Results for crystals of space group P4/mmm: densities of states near the Fermi level

We calculate the densities of states near the Fermi level of 10 crystals of space group P4/mmm with r2SCAN, using GPAW, and collect the values in the table below. The mean atomic mass in the table is not a result of the calculations but follows from the formula.

| crystal | DOS within 0.2 eV of the Fermi level (states/eV per atom) | mean atomic mass (u) |
|---|---|---|
| SrHfTi2O6 | 0.454 | 45.78 |
| Ba2TiVO6 | 0.195 | 46.95 |
| CsLaGe2O6 | 0.089 | 51.31 |
| MgZnCu6 | 0.282 | 58.87 |
| ZnAuH2 | 0.128 | 66.09 |
| Sr2TaBiO6 | 0.098 | 66.12 |
| BaTa2PbO6 | 0.343 | 80.24 |
| TaPb2SbO6 | 0.189 | 81.31 |
| MgZnAg6 | 0.254 | 92.11 |
| Zr3Pd5 | 0.504 | 100.72 |

Across the table, the density of states near the Fermi level gives no clear indication of the mean atomic mass. Zr3Pd5 has the highest density of states near the Fermi level in the table, 0.504 states/eV per atom, and CsLaGe2O6 has the lowest, 0.089 states/eV per atom.